The table gives calculated values of the lattice parameter a and density for 6 crystals of space group P-43m. The calculations were done in the unnamed code with HSE06. The mean atomic mass does not come from the calculations, since it is fixed by the chemical formula.

| crystal | mean atomic mass (u) | a (Å) | density (g/cm³) |
|---|---|---|---|
| Si4GeC3 | 27.63 | 4.6546 | 3.6 |
| Mg3CdS4 | 39.20 | 5.7165 | 2.8 |
| Si4Ge3C | 42.78 | 5.2411 | 3.9 |
| MgCd3S4 | 61.22 | 5.8285 | 4.1 |
| Ga4BiSb3 | 106.64 | 6.1909 | 6.0 |
| Ga4Bi3Sb | 128.45 | 6.2988 | 6.8 |

As a rough trend, the lattice parameter a is larger for crystals whose mean atomic mass is higher. Si4Ge3C departs from this tendency: its mean atomic mass is higher than that of Mg3CdS4 (42.78 u against 39.20 u), yet its lattice parameter a is smaller (5.2411 Å against 5.7165 Å). The largest lattice parameter a is found for Ga4Bi3Sb and the smallest for Si4GeC3, with values of 6.2988 Å and 4.6546 Å.